We calculate the effective electron mass and minimum direct gap of 7 crystals of three elements. We use LDA and run the calculations in VASP. The table below shows the results. Before these calculations we relax all structures with r2SCAN+rVV10. The column of mean atomic mass needs no calculation. The formula determines it.

| crystal | structure | electron mass (mₑ) | mean atomic mass (u) | minimum direct gap (eV) |
|---|---|---|---|---|
| Y2Ge2Te5 | P-3m1 | 0.17 | 107 | 0.908 |
| Sn2SeS | Pmn2_1 | 0.21 | 87 | 0.866 |
| Ge2TeSe | Pmc2_1 | 0.24 | 88 | 0.676 |
| Mo4Te5S3 | Cm | 0.61 | 93 | 0.839 |
| PbHCl2 | P2_1/c | 0.77 | 70 | 1.235 |
| SnHCl2 | P2_1/c | 1.58 | 48 | 3.109 |
| SiHCl2 | P2_1/c | 1.62 | 25 | 4.297 |

The effective electron mass ranges from 0.17 mₑ for Y2Ge2Te5 to 1.62 mₑ for SiHCl2. The table shows a trend. The mean atomic mass is usually lower in crystals whose effective electron mass is larger. Sn2SeS has an effective electron mass of 0.21 mₑ and a mean atomic mass of 87 u. Mo4Te5S3 has a larger effective electron mass, 0.61 mₑ. Its mean atomic mass, 93 u, is nonetheless higher. This pair goes against the trend. The mean effective electron mass is 1.32 mₑ for the 3 crystals that contain chlorine and 0.31 mₑ for all others.